Progress table: effective electron mass, density and effective hole mass of crystals of space group Cmcm

The table below lists the effective electron mass, density and effective hole mass I have calculated so far for 9 crystals of space group Cmcm, using PBE in VASP.

```
crystal,electron mass (mₑ),density (g/cm³),hole mass (mₑ)
LiMgF3,0.61,2.872,2.2
CsCaYTe3,0.85,4.213,1.0
BaCaZnN2,0.38,4.525,0.9
BaZr2PbO6,0.66,6.989,0.8
CsAu2Br3,0.43,5.824,1.1
CsAgCl2,0.40,4.107,1.5
Cs2AgBi,0.19,5.242,1.5
Si,0.30,2.122,0.3
CsYCdTe2Se,0.32,5.076,0.4
```

In this table, the effective electron mass and the density show no clear connection.